The table lists 6 carbon interstitials with their defect formation energy and maximum shift of a host atom, all calculated with PBE in Quantum ESPRESSO 7.5.

| crystal | crystal structure | defect | defect formation energy (eV) | max. shift of a host atom (Å) |
|---|---|---|---|---|
| Ti | hcp | C interstitial, cell of 37 atoms | -1.715 | 0.054 |
| Ag | fcc | C interstitial, cell of 28 atoms | 4.021 | 0.097 |
| HfSiC2 | R3m | C interstitial, +2.25% biaxial strain in the (0001) plane, cell of 29 atoms | 1.479 | 0.527 |
| ScN | rock salt | C interstitial, cell of 55 atoms | 4.606 | 0.593 |
| SiC | R3m | C interstitial, cell of 41 atoms | 7.001 | 0.618 |
| C | diamond | C interstitial, cell of 33 atoms | 11.307 | 0.629 |

The largest maximum shift of a host atom in the set belongs to the C interstitial in C at 0.629 Å, the smallest to the C interstitial in Ti at 0.054 Å. Crystals with a higher defect formation energy mostly have a larger maximum shift of a host atom as well, though not in every case.

Compare the C interstitial in Ag and the C interstitial in HfSiC2: the defect formation energy is 4.021 eV for the C interstitial in Ag and 1.479 eV for the C interstitial in HfSiC2, while the maximum shift of a host atom is 0.097 Å and 0.527 Å. So here the higher defect formation energy goes with the smaller maximum shift of a host atom. Taking only the 3 crystals that contain carbon, the mean maximum shift of a host atom comes to 0.591 Å, against 0.248 Å for the remaining ones. Each defect is neutral, and its energy assumes that atoms are exchanged with the pure elements.